**Surface energy and band gap computed for films that contain tellurium**

Calculations with PBEsol in GPAW give the surface energy and band gap of the 13 films that contain tellurium shown in the table.

| crystal | crystal structure | film | surface energy (J/m²) | band gap (eV) |
|---|---|---|---|---|
| MgCd2Te3(010) | Imm2 | 13.7 Å | 0.28 | 1.586 |
| Cd3Hg3TeSe2S3(10-10) | P31m | 6.4 Å | 0.26 | 1.506 |
| Zn2HgTe2Se(11-20) | P3m1 | 4.3 Å | 0.19 | 1.918 |
| NbTe2(010) | C2/m | 5.5 Å | 0.71 | 0.000 |
| ZnCd2Te2Se(11-20) | P3m1 | 4.4 Å | 0.25 | 2.007 |
| MgHgTeSe(11-20) | P3m1 | 4.4 Å | 0.22 | 2.092 |
| ZnCd2Te3(110) | Cmc2_1 | 13.2 Å | 0.26 | 1.446 |
| Ge3Sn3Te3SeS2(010) | Cm | 18.6 Å | 0.34 | 0.494 |
| RbMnTe2(100) | I-4m2 | 4.3 Å | 0.36 | 0.000 |
| RhTe2(10-10) | CdI2 type | 10.2 Å | 0.82 | 0.000 |
| Ca2TeSe(11-20) | R3m | 9.5 Å | 0.39 | 2.447 |
| Ge2TeSe(11-20) | R3m | 6.1 Å | 0.45 | 0.453 |
| Ge4Te2SeS(010) | Cm | 8.0 Å | 0.29 | 0.586 |

At one end of the surface energy range stands RhTe2(10-10) with 0.82 J/m². At the other end stands Zn2HgTe2Se(11-20) with 0.19 J/m². Crystals with a larger band gap tend to have a lower surface energy.

An exception: Ca2TeSe(11-20) has a larger band gap than ZnCd2Te3(110) (2.447 eV and 1.446 eV), but the surface energy of Ca2TeSe(11-20), 0.39 J/m², is higher than that of ZnCd2Te3(110), 0.26 J/m². Split the table into the 3 crystals that contain mercury and the rest. The mean surface energy is 0.22 J/m² for the first group and 0.41 J/m² for the second.